## Crystals of space group R-3m: band gap, static permittivity and refractive index

The following table gives band gap, static permittivity and refractive index for 9 crystals of space group R-3m. These are calculated values, obtained with the unnamed code at the PBE level.

| crystal | band gap (eV) | static relative permittivity | long-wavelength refractive index |
|---|---|---|---|
| Sc4InN5 | 0.50 | 54.0 | 3.2 |
| LiBiS2 | 1.41 | 182.4 | 3.1 |
| NaBiS2 | 1.45 | 48.3 | 2.9 |
| B6Sb | 2.00 | 9.3 | 2.9 |
| B6P | 2.48 | 7.8 | 2.7 |
| B6As | 2.65 | 8.1 | 2.8 |
| NaAlO2 | 4.75 | 9.0 | 1.7 |
| LiAlO2 | 6.17 | 12.7 | 1.8 |
| NaHF2 | 6.81 | 5.5 | 1.3 |

There is a general tendency for the band gap to be smaller where the refractive index is higher. B6As and B6P are an exception: the refractive index of B6As is higher (2.8 against 2.7), but its band gap of 2.65 eV is larger than that of B6P (2.48 eV).

Averaged over the 3 crystals that contain sodium, the refractive index is 2.0. For the others the mean is 2.8. The series B6P 2.7, B6As 2.8, B6Sb 2.9 moves one element down its group, and the refractive index rises throughout.